This table holds the calculated work function and density of states near the Fermi level of 8 films that contain silicon. The calculations were done in SIESTA at the vdW-DF level. Before these calculations, all structures were relaxed with PBE.

| crystal | crystal structure | film | work function (eV) | DOS within 0.2 eV of the Fermi level (states/eV per atom) |
|---|---|---|---|---|
| Co2NiSiGe(11-20) | P-6m2 | 3.8 Å | 4.423 | 1.0 |
| Ta2VSi6(001) | C222 | 19.6 Å | 3.948 | 0.6 |
| ZrHfSi2(100) | P2_1/m | 5.3 Å | 3.593 | 0.6 |
| TiPdSi2(100) | Pmn2_1 | 7.8 Å | 4.441 | 0.6 |
| CoIrSi4(101) | P4/mmm | 9.6 Å | 5.034 | 0.5 |
| MoSiC2(11-20) | P3m1 | 4.7 Å | 4.551 | 0.5 |
| CoSi2(111) | fluorite | 15.5 Å | 5.053 | 0.5 |
| PdPtSi2(010) | Pmc2_1 | 12.2 Å | 4.638 | 0.5 |

The work function is largest for CoSi2(111) (5.053 eV) and smallest for ZrHfSi2(100) (3.593 eV). The density of states near the Fermi level and the work function tend to move in opposite directions: where the density of states near the Fermi level is higher, the work function is usually smaller.

An exception: Co2NiSiGe(11-20) has a density of states near the Fermi level of 1.0 states/eV per atom and ZrHfSi2(100) one of 0.6 states/eV per atom, so the density of states near the Fermi level of Co2NiSiGe(11-20) is higher. Even so, the work function of Co2NiSiGe(11-20) (4.423 eV) is larger than that of ZrHfSi2(100) (3.593 eV). Splitting the table helps here: the 3 crystals that contain cobalt have an average work function of 4.837 eV, the other crystals one of 4.234 eV.